# Computed change in volume per atom and distance to the site's neighbours in indium-doped crystals

The table below lists the change in volume per atom and distance to the site's neighbours of 11 indium-doped crystals, all calculated with PET-OMat-S in UPET.

```json
[
  {"crystal": "Si3Ge3N8", "crystal structure": "P-6", "defect": "In-doped, cell of 28 atoms", "change in volume (%)": 3.3, "mean distance to neighbours (Å)": 2.0526},
  {"crystal": "TaSi3C4", "crystal structure": "P3m1", "defect": "In-doped, cell of 32 atoms", "change in volume (%)": 3.3, "mean distance to neighbours (Å)": 2.1585},
  {"crystal": "CaV2O5", "crystal structure": "Pmmn", "defect": "In-doped, cell of 32 atoms", "change in volume (%)": 2.7, "mean distance to neighbours (Å)": 1.9791},
  {"crystal": "LaPt2Si2", "crystal structure": "Cmme", "defect": "In-doped, cell of 30 atoms", "change in volume (%)": 2.7, "mean distance to neighbours (Å)": 2.7574},
  {"crystal": "Mg2TiSiO6", "crystal structure": "R3", "defect": "In-doped, cell of 40 atoms", "change in volume (%)": 1.9, "mean distance to neighbours (Å)": 2.1662},
  {"crystal": "Cu", "crystal structure": "hcp", "defect": "In-doped, +1.5% biaxial strain in the (0001) plane, cell of 36 atoms", "change in volume (%)": 1.3, "mean distance to neighbours (Å)": 2.6406},
  {"crystal": "AlGa2P3", "crystal structure": "P3m1", "defect": "In-doped, cell of 48 atoms", "change in volume (%)": 1.0, "mean distance to neighbours (Å)": 2.5224},
  {"crystal": "Cd4TeSe3", "crystal structure": "P3m1", "defect": "In-doped, cell of 32 atoms", "change in volume (%)": 0.5, "mean distance to neighbours (Å)": 2.7876},
  {"crystal": "MgZn2CdO4", "crystal structure": "R3m", "defect": "In-doped, cell of 32 atoms", "change in volume (%)": 0.2, "mean distance to neighbours (Å)": 2.1149},
  {"crystal": "Au5Sn", "crystal structure": "R32", "defect": "In-doped, cell of 24 atoms", "change in volume (%)": -0.4, "mean distance to neighbours (Å)": 2.9758},
  {"crystal": "SnPb3Se4", "crystal structure": "R-3m", "defect": "In-doped, cell of 32 atoms", "change in volume (%)": -0.9, "mean distance to neighbours (Å)": 3.0371}
]
```

The change in volume per atom and the distance to the site's neighbours broadly move in opposite directions: where the change in volume per atom is larger, the distance to the site's neighbours is usually smaller. An example of an exception is provided by In-doped LaPt2Si2 and In-doped MgZn2CdO4. The change in volume per atom is larger for In-doped LaPt2Si2 (2.7 %) than for In-doped MgZn2CdO4 (0.2 %), but the distance to the site's neighbours is larger for In-doped LaPt2Si2, at 2.7574 Å against 2.1149 Å.

The mean distance to the site's neighbours is 2.0867 Å among the 3 crystals that contain oxygen and 2.6165 Å among the remaining ones. Of all entries, In-doped SnPb3Se4 shows the largest distance to the site's neighbours and In-doped CaV2O5 the smallest.